### Crystals of two elements compared by density and entropy at 298 K

The table below lists the density and entropy at 298 K of 12 crystals of two elements, calculated with PBEsol in VASP 6.6.1.

```
crystal,structure,density (g/cm³),entropy at 298 K (J/(K·mol of atoms))
Li3P,P6_3/mmc,1.5,20.1
Al2O3,C2/m,3.6,11.9
Ti2Cd,I4/mmm,6.6,32.3
GaN,zinc blende,6.1,16.4
BaSr,CsCl type,3.4,58.9
Si5Ge3,P-4m2,3.6,24.1
Al3Mo2,I4/mmm,6.0,25.8
InCu3,Cu3Au type,9.3,37.9
CaPb,P4/mmm,7.2,47.2
Na5Mg,P-62m,1.2,44.8
LaPd,Cmcm,8.3,48.4
Ni4W,I4/m,12.3,28.7
```

No consistent pattern links the density to the entropy at 298 K among these crystals. No crystal here exceeds Ni4W in density, and none falls below Na5Mg, whose value of 1.2 g/cm³ compares with 12.3 g/cm³ for Ni4W.